The table below lists the ionisation energy and band gap of 11 films with (100) faces that contain phosphorus. I calculate all values with r2SCAN in VASP.

```
crystal	crystal structure	film	ionisation energy (eV)	band gap (eV)
BiPO4(100)	Cmcm	10.5 Å	7.6	3.69
Al2AsP(100)	Pmn2_1	3.9 Å	6.1	2.45
Al3As2P(100)	I-4m2	4.0 Å	6.0	2.39
In3As2P(100)	I-4m2	4.3 Å	5.3	1.81
BaZn2P2(100)	I4/mmm	4.0 Å	3.6	1.56
AlGa2P3(100)	C2	17.3 Å	5.7	1.44
In5As4P(100)	I-4m2	8.6 Å	5.2	1.21
Al2PN(100)	P-4m2	16.0 Å	5.0	1.02
Ba2Sr2P2O(100)	I4/mmm	4.8 Å	2.3	0.94
Ga2InAs2P(100)	Imm2	6.1 Å	5.4	0.71
PdP2(100)	C2/c	5.9 Å	5.1	0.20
```

I see a tendency for the band gap to be larger in crystals whose ionisation energy is higher. Ga2InAs2P(100) and BaZn2P2(100) go against this: Ga2InAs2P(100) has the higher ionisation energy (5.4 eV against 3.6 eV), yet its band gap is smaller, 0.71 eV against 1.56 eV. Of all the crystals here, BiPO4(100) comes out with the highest ionisation energy (7.6 eV), while Ba2Sr2P2O(100) has the lowest (2.3 eV).